The table gives density, minimum optical phonon frequency and volume per atom of 11 crystals that contain arsenic. These are calculated values, obtained with MACE-MPA-0 in MACE 0.3.16.

```
crystal      structure  density (g/cm³)  min. optical phonon at Γ (cm⁻¹)  volume per atom (Å³)
GaAuAsCl    I2_12_12_1            5.483                               31                28.548
BiAsO4             I-4            4.114                               43                23.403
Ga3AlAs4          P3m1            4.702                               49                23.656
Ga5InAs2N4          Cm            5.852                               60                15.827
AlIn2As2P           Cm            4.600                               66                26.317
Mn2Cd2AsP         P4mm            7.207                               66                16.919
AlInAs2          P-3m1            5.681                               77                21.310
KBaFe4As4         C2/m            5.968                               77                19.462
AlGa2As2P           C2            4.255                               83                22.584
Al2GaAs2P         Imm2            3.740                              102                22.531
Fe2SbAsS2          P-1            6.666                              105                15.464
```

The density of Mn2Cd2AsP is the highest in the set (7.207 g/cm³). The density of Al2GaAs2P is the lowest (3.740 g/cm³). In most cases, a higher density goes with a smaller volume per atom.

An exception: GaAuAsCl has a higher density than Al2GaAs2P (5.483 g/cm³, 3.740 g/cm³), but a larger volume per atom (28.548 Å³, 22.531 Å³). The mean atomic mass of GaAuAsCl is 94 u. For Al2GaAs2P it is 51 u. This is why GaAuAsCl is denser, even with a larger volume per atom. Density equals mean atomic mass divided by volume per atom. For crystals that contain aluminium (5 of them), the average density is 4.596 g/cm³. For the others it is 5.882 g/cm³.